Crystals that contain selenium: effective hole mass, band gap and effective electron mass

This table covers effective hole mass, band gap and effective electron mass for 6 crystals that contain selenium. The numbers come from calculations. They were run in PySCF with LDA. The crystal structures were relaxed beforehand with PBEsol. The mean atomic mass comes straight from the chemical formula. It is not part of the calculations.

| crystal | structure | mean atomic mass (u) | hole mass (mₑ) | band gap (eV) | electron mass (mₑ) |
|---|---|---|---|---|---|
| Cd4Te3Se | P-43m | 113.93 | 0.11 | 0.43 | 0.040 |
| Cs2Se3 | Cmc2_1 | 100.55 | 1.47 | 0.57 | 0.492 |
| GaInCdSe4 | P222 | 87.55 | 0.23 | 0.72 | 0.107 |
| SrSe | rock salt | 83.30 | 0.37 | 2.28 | 0.362 |
| Li3BiSe3 | R3c | 66.67 | 0.70 | 1.95 | 0.620 |
| CaSe | rock salt | 59.52 | 0.36 | 1.90 | 0.340 |

The top value of the band gap belongs to SrSe: 2.28 eV. The bottom value belongs to Cd4Te3Se: 0.43 eV. Compare the band gap with the mean atomic mass. Crystals with a larger band gap mostly have a lower mean atomic mass. This is a tendency, not a rule. An exception is SrSe compared with CaSe. Its band gap is larger: 2.28 eV versus 1.90 eV. Its mean atomic mass is higher: 83.30 u versus 59.52 u.